I ran BEEF-vdW calculations in VASP 6.6.1 for 6 crystals of space group P4/mmm, and the table collects the resulting elastic constant C13 and Young's modulus.

```json
[
  {"crystal": "TaPt", "C13 (GPa)": 166.5, "Young's modulus (GPa)": 289.7},
  {"crystal": "TaRh", "C13 (GPa)": 171.8, "Young's modulus (GPa)": 227.0},
  {"crystal": "TaPd", "C13 (GPa)": 138.0, "Young's modulus (GPa)": 191.0},
  {"crystal": "Hf3Pd5", "C13 (GPa)": 108.3, "Young's modulus (GPa)": 139.1},
  {"crystal": "Ca6SiGeO2", "C13 (GPa)": 23.6, "Young's modulus (GPa)": 113.9},
  {"crystal": "Y2Sc2O", "C13 (GPa)": 58.9, "Young's modulus (GPa)": 106.4}
]
```

The highest Young's modulus in the table belongs to TaPt, at 289.7 GPa, and the lowest to Y2Sc2O, at 106.4 GPa. I see a general tendency for the Young's modulus to be higher when the elastic constant C13 is higher. It is a tendency, not a law.

The tendency does not hold for TaRh compared with TaPt. Although the elastic constant C13 of TaRh is higher (171.8 GPa against 166.5 GPa), its Young's modulus, 227.0 GPa, is lower than the 289.7 GPa of TaPt. If I separate the 3 crystals that contain tantalum from the others, their mean Young's modulus comes to 235.9 GPa, compared with 119.8 GPa.